### Density and band gap across crystals of space group Pbca

This entry covers 11 crystals of space group Pbca. Their density and band gap come from r2SCAN calculations run in the unnamed code. Unlike the other columns, the mean atomic mass is not computed but simply read off from the formula.

```
crystal  density (g/cm³)  band gap (eV)  mean atomic mass (u)
AuSn2               9.76            0.0                 144.8
LaTaO4              7.67            3.2                  64.0
SnO2                6.61            2.0                  50.2
CdAs                6.49            0.5                  93.7
NbO2                6.42            0.0                  41.6
ZnAs                6.00            0.6                  70.2
GeO2                6.00            2.9                  34.9
NbSb2O6             5.81            0.0                  48.0
ZrO2                5.11            4.4                  41.1
SiO2                4.14            6.9                  20.0
TiO2                4.12            2.7                  26.6
```

As a rule, the density and the mean atomic mass go up together here, though not in every case. LaTaO4 and CdAs go against this: LaTaO4 has a density of 7.67 g/cm³ and CdAs one of 6.49 g/cm³, but the mean atomic mass is 64.0 u for LaTaO4 and 93.7 u for CdAs, so that of LaTaO4 is lower.

Although the atoms in CdAs weigh more on average than those in LaTaO4, CdAs has the lower density. Each atom in CdAs occupies 23.958 Å³, compared with 13.855 Å³ in LaTaO4, and because density is mean atomic mass divided by volume per atom, the larger volume decides the matter. SnO2 and ZnAs are a further exception. SnO2 has the higher density (6.61 g/cm³ against 6.00 g/cm³), yet its mean atomic mass is lower (50.2 u against 70.2 u). Why is ZnAs less dense than SnO2 when its atoms are heavier? Its volume per atom is larger, 19.423 Å³ against 12.627 Å³. Density equals mean atomic mass divided by volume per atom, so the extra room is enough to give ZnAs the lower value. AuSn2 has the highest density in the table, at 9.76 g/cm³, and TiO2 the lowest, at 4.12 g/cm³. CdAs and NbO2 have nearly the same density (6.49 g/cm³ and 6.42 g/cm³) but clearly different mean atomic masses (93.7 u and 41.6 u).